A comparison of density and mean nearest-neighbour distance across crystals that contain lanthanum

This table collects calculated density and mean nearest-neighbour distance for 17 crystals that contain lanthanum. The calculations were carried out in GPAW with PBEsol. The mean atomic mass in the table is not a calculated result, as it follows directly from the chemical formula.

```json
[
  {"crystal": "LaPb2 (P6/mmm)", "density (g/cm³)": 10.04, "mean atomic mass (u)": 184.44, "mean nearest-neighbour distance (Å)": 3.28},
  {"crystal": "LaRhPb3 (I4mm)", "density (g/cm³)": 10.67, "mean atomic mass (u)": 172.68, "mean nearest-neighbour distance (Å)": 2.79},
  {"crystal": "La2AgAuSb4 (P-4m2)", "density (g/cm³)": 8.76, "mean atomic mass (u)": 133.71, "mean nearest-neighbour distance (Å)": 3.00},
  {"crystal": "LaAg (CsCl type)", "density (g/cm³)": 7.74, "mean atomic mass (u)": 123.39, "mean nearest-neighbour distance (Å)": 3.25},
  {"crystal": "LaInTeSe (R3m)", "density (g/cm³)": 5.86, "mean atomic mass (u)": 115.08, "mean nearest-neighbour distance (Å)": 3.11},
  {"crystal": "LaCeRu4 (F-43m)", "density (g/cm³)": 10.65, "mean atomic mass (u)": 113.88, "mean nearest-neighbour distance (Å)": 2.81},
  {"crystal": "La2Se2S (P-6m2)", "density (g/cm³)": 4.59, "mean atomic mass (u)": 93.56, "mean nearest-neighbour distance (Å)": 2.89},
  {"crystal": "LaAl3Au (I4mm)", "density (g/cm³)": 6.74, "mean atomic mass (u)": 83.37, "mean nearest-neighbour distance (Å)": 2.66},
  {"crystal": "LaRu3Si2 (P6/mmm)", "density (g/cm³)": 8.42, "mean atomic mass (u)": 83.05, "mean nearest-neighbour distance (Å)": 2.56},
  {"crystal": "La2PtO4 (I4/mmm)", "density (g/cm³)": 8.71, "mean atomic mass (u)": 76.70, "mean nearest-neighbour distance (Å)": 2.22},
  {"crystal": "LaCu5 (P6/mmm)", "density (g/cm³)": 8.26, "mean atomic mass (u)": 76.11, "mean nearest-neighbour distance (Å)": 2.58},
  {"crystal": "LaCo2P2 (I4/mmm)", "density (g/cm³)": 6.84, "mean atomic mass (u)": 63.74, "mean nearest-neighbour distance (Å)": 2.38},
  {"crystal": "La2ZrCuS6 (Fm-3m)", "density (g/cm³)": 4.92, "mean atomic mass (u)": 62.50, "mean nearest-neighbour distance (Å)": 2.51},
  {"crystal": "LaYIn2O6 (P4/mmm)", "density (g/cm³)": 6.69, "mean atomic mass (u)": 55.35, "mean nearest-neighbour distance (Å)": 2.21},
  {"crystal": "LaAl3 (P6_3/mmc)", "density (g/cm³)": 4.20, "mean atomic mass (u)": 54.96, "mean nearest-neighbour distance (Å)": 2.87},
  {"crystal": "KLaSn2O6 (I-42m)", "density (g/cm³)": 6.45, "mean atomic mass (u)": 51.14, "mean nearest-neighbour distance (Å)": 2.16},
  {"crystal": "LaAlH6 (R-3m)", "density (g/cm³)": 3.83, "mean atomic mass (u)": 21.49, "mean nearest-neighbour distance (Å)": 1.82}
]
```

Crystals whose mean atomic mass is higher mostly turn out to have a larger mean nearest-neighbour distance as well. One exception concerns LaRu3Si2 and LaAl3. The mean atomic mass is higher for LaRu3Si2 (83.05 u) than for LaAl3 (54.96 u), while the mean nearest-neighbour distance of LaRu3Si2, at 2.56 Å, is smaller than that of LaAl3, at 2.87 Å.